The table below lists 6 films with (11-20) faces with their band gap, mean nearest-neighbour distance, work function and maximum atomic spin moment. All of these values come from PBE calculations run in GPAW 26.7.0.

```
crystal,crystal structure,film,band gap (eV),mean nearest-neighbour distance (Å),work function (eV),max. spin moment of an atom (μB)
CrCuS2(11-20),R3m,7.0 Å,0.00,2.26,4.86,2.775
MnNiGe(11-20),P6_3/mmc,8.2 Å,0.00,2.44,4.63,3.157
CrSb(11-20),NiAs type,8.0 Å,0.00,2.69,4.57,3.087
CoCu(11-20),WC type,7.5 Å,0.00,2.40,4.43,1.866
Mn2BiSb(11-20),P-6m2,6.3 Å,0.00,2.75,4.24,3.599
TaFeN2(11-20),P-6m2,5.9 Å,0.00,1.97,3.84,2.115
```

If you scan the mean nearest-neighbour distance column, the top value belongs to Mn2BiSb(11-20) with 2.75 Å and the bottom value to TaFeN2(11-20) with 1.97 Å. The maximum atomic spin moment and the mean nearest-neighbour distance mostly go up together here. Where the maximum atomic spin moment is larger, the mean nearest-neighbour distance is usually larger too. CrCuS2(11-20) and CoCu(11-20) go against the trend. CrCuS2(11-20) has the larger maximum atomic spin moment of the two (2.775 μB versus 1.866 μB), but its mean nearest-neighbour distance of 2.26 Å is smaller than the 2.40 Å we get for CoCu(11-20).